I calculated the gap between filled and empty levels and change in volume per atom of 9 vanadium-doped crystals that contain oxygen with PBEsol, using the unnamed code, and the values are collected below.

```
crystal    crystal structure                     defect  gap between filled and empty levels (eV)  change in volume (%)
SrSO3                 P2_1/m  V-doped, cell of 30 atoms                                     0.997                   1.7
PbTiO3                  P4mm  V-doped, cell of 40 atoms                                     0.354                   0.3
Zr2HfTiO8              I-42m  V-doped, cell of 60 atoms                                     0.647                  -1.3
LiNbO2              P6_3/mmc  V-doped, cell of 32 atoms                                     1.365                  -1.7
SiO2                  rutile  V-doped, cell of 48 atoms                                     0.644                   1.4
SrTiO3                I4/mcm  V-doped, cell of 40 atoms                                     0.000                  -1.9
ZrO2                  Pca2_1  V-doped, cell of 48 atoms                                     0.410                  -0.4
GeO2                  P3_121  V-doped, cell of 27 atoms                                     0.022                   1.7
Sr2ZnMoO6               I4/m  V-doped, cell of 40 atoms                                     0.000                  -1.5
```

In this table I see no clear relation between the change in volume per atom and the gap between filled and empty levels.